## Bulk moduli for a set of crystals of space group P6_3/mmc

The table lists the bulk moduli of 9 crystals of space group P6_3/mmc, calculated with r2SCAN in the unnamed plane-wave code. The mean atomic mass follows from the formula alone and does not come from the calculations.

```
crystal  mean atomic mass (u)  bulk modulus (GPa)
MoN                      55.0                 370
SiNi2                    48.5                 225
Ti2GeC                   45.1                 166
Hf2SnC                  121.9                 147
TiAs                     61.4                 126
PdTe                    117.0                 105
Sc2AlC                   32.2                  91
Li2O2                    11.5                  81
Ge                       72.6                  71
```

The bulk modulus is highest for MoN and lowest for Ge. No consistent trend connects the bulk modulus with the mean atomic mass in this table.